## Crystals that contain selenium: band gaps

For 12 crystals that contain selenium I ran LDA calculations in GPAW. The table gives the resulting band gaps. Structural relaxation was done separately, with r2SCAN+D3(BJ). The mean atomic mass follows from the formula alone.

| crystal | structure | mean atomic mass (u) | band gap (eV) |
|---|---|---|---|
| Hf2TeSeS2 | P2/m | 104.61 | 0.0 |
| TaMoSe4 | Cm | 98.80 | 0.0 |
| WSeS | Pm | 98.29 | 0.9 |
| YTaSe4 | P-6m2 | 97.62 | 0.0 |
| TaSe5 | Cmcm | 95.97 | 0.0 |
| HfSnSe2S2 | P2/m | 86.54 | 0.0 |
| As2Se3 | Pnma | 77.35 | 0.6 |
| W2Mo2SeS7 | Pm | 71.91 | 0.8 |
| GeSnSe2S2 | Pm | 68.90 | 0.2 |
| ZrSeS | P3m1 | 67.42 | 0.5 |
| Se2C | rutile | 56.65 | 2.3 |
| SeO2 | Aea2 | 36.99 | 1.2 |

The mean atomic mass and the band gap tend to move in opposite directions here. One exception: WSeS has a higher mean atomic mass than GeSnSe2S2, 98.29 u against 68.90 u, but its band gap is larger, 0.9 eV against 0.2 eV. Averaged over the 3 crystals that contain tantalum, the band gap is 0.0 eV. For the others it is 0.7 eV.